### Computed distance to the site's neighbours, substitution energy and maximum atomic spin moment in antimony-doped crystals

Here you find 7 antimony-doped crystals with their distance to the site's neighbours, substitution energy and maximum atomic spin moment, all calculated with PBE+D3(BJ) using VASP.

```json
[
  {"crystal": "MgCdCl4", "crystal structure": "C2/m", "defect": "Sb-doped, cell of 36 atoms", "mean distance to neighbours (Å)": 2.83, "substitution energy (eV)": 2.58, "max. spin moment of an atom (μB)": 0.36},
  {"crystal": "BeBr2", "crystal structure": "Ibam", "defect": "Sb-doped, cell of 30 atoms", "mean distance to neighbours (Å)": 2.83, "substitution energy (eV)": 2.96, "max. spin moment of an atom (μB)": 0.33},
  {"crystal": "MoSe2", "crystal structure": "P6_3/mmc", "defect": "Sb-doped, +3% biaxial strain in the (0001) plane, cell of 24 atoms", "mean distance to neighbours (Å)": 2.68, "substitution energy (eV)": 4.05, "max. spin moment of an atom (μB)": 0.24},
  {"crystal": "Sc2CuSeS3", "crystal structure": "P-6m2", "defect": "Sb-doped, cell of 28 atoms", "mean distance to neighbours (Å)": 2.89, "substitution energy (eV)": 2.70, "max. spin moment of an atom (μB)": 0.20},
  {"crystal": "WSe2", "crystal structure": "P6_3/mmc", "defect": "Sb-doped, cell of 24 atoms", "mean distance to neighbours (Å)": 2.68, "substitution energy (eV)": 4.40, "max. spin moment of an atom (μB)": 0.20},
  {"crystal": "WMo3S8", "crystal structure": "P-6m2", "defect": "Sb-doped, cell of 48 atoms", "mean distance to neighbours (Å)": 2.52, "substitution energy (eV)": 5.70, "max. spin moment of an atom (μB)": 0.20},
  {"crystal": "BiSCl", "crystal structure": "Pnma", "defect": "Sb-doped, cell of 24 atoms", "mean distance to neighbours (Å)": 3.00, "substitution energy (eV)": 2.32, "max. spin moment of an atom (μB)": 0.17}
]
```

- No crystal in the table has a substitution energy above that of Sb-doped WMo3S8 (5.70 eV) or below that of Sb-doped BiSCl (2.32 eV).
- A larger distance to the site's neighbours tends to come with a lower substitution energy here, although the pattern is not strict.
- There are exceptions, such as Sb-doped Sc2CuSeS3 and Sb-doped MgCdCl4: Sb-doped Sc2CuSeS3 has the larger distance to the site's neighbours (2.89 Å against 2.83 Å), yet its substitution energy is higher (2.70 eV against 2.58 eV).